### Table of electron affinity, minimum direct gap and ionisation energy for films with (110) faces

The table lists the electron affinity, minimum direct gap and ionisation energy of 15 films with (110) faces. All values were calculated with WC in GPAW. The crystal structures were relaxed with PBEsol before these calculations.

| crystal | crystal structure | film | electron affinity (eV) | minimum direct gap (eV) | ionisation energy (eV) |
|---|---|---|---|---|---|
| Zr3W2O10(110) | – | 7 Å, W at the surface | 4.79 | 0.31 | 5.0 |
| InSb(110) | zinc blende | 13.8 Å | 3.86 | 0.56 | 4.4 |
| Hg2SeS(110) | – | 9 Å, S at the surface | 4.94 | 0.58 | 5.5 |
| InCuSe2(110) | I-42d | 8.2 Å | 4.19 | 0.69 | 4.9 |
| Si(110) | diamond | 9.6 Å, H-capped | 3.56 | 1.03 | 4.6 |
| InP(110) | zinc blende | 6.2 Å | 4.68 | 1.04 | 5.2 |
| In2Tl3I5(110) | – | 15 Å, In at the surface | 4.15 | 1.27 | 5.0 |
| Pb2SeS(110) | P4/mmm | 6.0 Å | 3.08 | 1.30 | 4.4 |
| CdS(110) | zinc blende | 18.6 Å | 4.71 | 1.32 | 6.0 |
| Rb2Tl3I5(110) | – | 15 Å, Rb at the surface | 2.97 | 2.14 | 4.7 |
| K2Tl3I5(110) | – | 15 Å, K at the surface | 3.16 | 2.15 | 4.9 |
| SiGe(110) | zinc blende | 3.9 Å, H-capped | 2.71 | 2.20 | 4.9 |
| BN(110) | zinc blende | 7.6 Å | 4.11 | 2.99 | 6.5 |
| Li2S(110) | antifluorite | 4.0 Å | 1.71 | 3.50 | 5.2 |
| NaCl(110) | rock salt | 9.9 Å | 1.89 | 4.31 | 6.2 |

The electron affinity is largest for Hg2SeS(110) and smallest for Li2S(110). The values are 4.94 eV and 1.71 eV. Sorting by minimum direct gap roughly reverses the order by electron affinity. Crystals with a larger minimum direct gap mostly have a smaller electron affinity. CdS(110) is an exception. Its minimum direct gap is larger than that of InSb(110) (1.32 eV against 0.56 eV). Yet its electron affinity is larger: 4.71 eV against 3.86 eV.